The table lists the mean nearest-neighbour distance, electron affinity and ionisation energy of 12 single layers, all calculated with PBEsol in GPAW 26.7.0.

| crystal | mean nearest-neighbour distance (Å) | electron affinity (eV) | ionisation energy (eV) |
|---|---|---|---|
| VPC2 | 1.8745 | 5.99 | 6.313 |
| Al2PN | 1.9254 | 3.76 | 4.641 |
| Sn3Se3S2O | 2.4186 | 4.99 | 6.125 |
| FePTe3 | 2.4533 | 4.68 | 4.740 |
| HfSnSeS3 | 2.5665 | 6.21 | 6.264 |
| GeSnPBr | 2.5745 | 4.42 | 5.202 |
| TiPbI3Cl3 | 2.5753 | 5.07 | 6.382 |
| PbP | 2.6228 | 4.72 | 5.348 |
| InSbS3 | 2.6240 | 4.65 | 6.032 |
| PtTe2 | 2.6688 | 4.06 | 4.755 |
| Bi2PICl2 | 2.7291 | 3.93 | 5.134 |
| HgGeI4 | 2.9857 | 4.79 | 5.844 |

Crystals with a larger electron affinity tend to have a higher ionisation energy as well. FePTe3 and GeSnPBr run against this trend: FePTe3 has the larger electron affinity (4.68 eV against 4.42 eV), yet its ionisation energy is lower, 4.740 eV against 5.202 eV. The electron affinity hardly separates FePTe3 from InSbS3, at 4.68 eV and 4.65 eV, while the ionisation energy does, at 4.740 eV and 6.032 eV.